The maximum atomic spin moment and density of states near the Fermi level in this table came from PBE calculations run in the unnamed plane-wave code, one for each of the 7 films that contain tantalum.

| crystal | crystal structure | film | max. spin moment of an atom (μB) | DOS within 0.2 eV of the Fermi level (states/eV per atom) |
|---|---|---|---|---|
| TaCo2(10-10) | P6_3/mmc | 12.4 Å | 0.814 | 1.416 |
| TaMn(100) | Cmmm | 6.4 Å | 3.583 | 0.922 |
| ScTaFeCo(110) | P4mm | 6.5 Å | 0.598 | 0.920 |
| ScTaCo2(110) | P4/mmm | 10.9 Å | 0.862 | 0.772 |
| Ta3Mo2N5(11-20) | – | 7 Å, Mo at the surface | 0.000 | 0.664 |
| TiTaO4(110) | I4_1md | 4.8 Å | 0.530 | 0.455 |
| Ta3V2N5(11-20) | – | 7 Å, V at the surface | 1.046 | 0.320 |

Put side by side, maximum atomic spin moment and density of states near the Fermi level showed no clear relation for these crystals. TaMn(100) stood out with the largest maximum atomic spin moment of the set, 3.583 μB, and Ta3Mo2N5(11-20) with the smallest maximum atomic spin moment, 0.000 μB.